Here we look at 12 crystals of space group P3m1. Their elastic constant C44, mean nearest-neighbour distance and transverse speed of sound were calculated with PBEsol in the unnamed plane-wave code and are given in the table.

```
crystal      C44 (GPa)  mean nearest-neighbour distance (Å)  transverse speed of sound (km/s)
GaBP2               62                                 2.10                             4.394
Al3CoCu             85                                 2.41                             4.235
Al3NiAg             71                                 2.47                             3.619
TaNb2MoC2          100                                 2.15                             3.541
TaNbN              121                                 2.15                             3.314
HfNbN              109                                 2.20                             3.250
HfTa2SiC4           50                                 2.01                             2.574
InAuPd2Sn           28                                 2.68                             1.734
Cd6Se5S             13                                 2.60                             1.662
ZnCd5Te4Se2         13                                 2.69                             1.618
MgCd5Te3Se3         12                                 2.68                             1.599
InAuPd2             42                                 2.74                             1.421
```

Of the crystals in the table, GaBP2 has the highest transverse speed of sound, at 4.394 km/s, and InAuPd2 has the lowest transverse speed of sound, at 1.421 km/s. On the whole, the transverse speed of sound goes down as the mean nearest-neighbour distance goes up: where the mean nearest-neighbour distance is larger, the transverse speed of sound tends to be lower. Al3CoCu and HfTa2SiC4 go against this. Although Al3CoCu has the larger mean nearest-neighbour distance of the two, 2.41 Å against 2.01 Å, its transverse speed of sound is higher, 4.235 km/s against 2.574 km/s. Averaged over the 3 crystals that contain selenium, the transverse speed of sound is 1.626 km/s. For the rest it is 3.120 km/s.